This table holds calculated distance to the site's neighbours, change in volume per atom and maximum gap near the Fermi level for 12 tellurium-doped crystals. I ran the calculations in the unnamed plane-wave code at the HSE06 level.

| crystal | crystal structure | defect | mean distance to neighbours (Å) | change in volume (%) | max. gap near the Fermi level (eV) |
|---|---|---|---|---|---|
| Mg2ZnSe2S | Cmc2_1 | Te-doped, cell of 48 atoms | 2.716 | 1.00 | 3.40 |
| GeO2 | P3_121 | Te-doped, cell of 27 atoms | 1.950 | 4.63 | 4.56 |
| Ga4CdSb4Se | R3m | Te-doped, cell of 30 atoms | 2.767 | 1.60 | 0.58 |
| SnO2 | P4_2/mnm | Te-doped, cell of 24 atoms | 2.136 | 2.39 | 1.78 |
| ZnAg2SnS4 | I-42m | Te-doped, cell of 32 atoms | 2.724 | 2.08 | 0.98 |
| MgCd5S6 | P3m1 | Te-doped, cell of 36 atoms | 2.778 | 1.87 | 2.04 |
| SiC | P3m1 | Te-doped, cell of 40 atoms | 2.112 | 2.63 | 1.93 |
| SiO2 | I-42d | Te-doped, cell of 24 atoms | 1.946 | 1.58 | 5.46 |
| Cd5S4O | I-4m2 | Te-doped, cell of 30 atoms | 2.762 | 2.22 | 1.52 |
| InSb | wurtzite | Te-doped, cell of 36 atoms | 2.951 | 1.16 | 0.22 |
| ZnIn2SnAs4 | I-42m | Te-doped, cell of 32 atoms | 2.841 | 2.48 | 0.37 |
| In2O3 | R-3c | Te-doped, cell of 40 atoms | 2.179 | 1.82 | 1.63 |

Where the distance to the site's neighbours is larger, the maximum gap near the Fermi level tends to be smaller. The tendency does not hold for Te-doped MgCd5S6 and Te-doped ZnAg2SnS4. The distance to the site's neighbours of Te-doped MgCd5S6 is larger (2.778 Å against 2.724 Å), but its maximum gap near the Fermi level (2.04 eV) is larger than that of Te-doped ZnAg2SnS4 (0.98 eV). I find another exception in Te-doped Mg2ZnSe2S versus Te-doped SnO2. The distance to the site's neighbours is larger for Te-doped Mg2ZnSe2S, 2.716 Å against 2.136 Å, but the maximum gap near the Fermi level of Te-doped Mg2ZnSe2S (3.40 eV) is larger than that of Te-doped SnO2 (1.78 eV). The maximum gap near the Fermi level of Te-doped SiO2, 5.46 eV, is the largest in the table, and that of Te-doped InSb, 0.22 eV, is the smallest.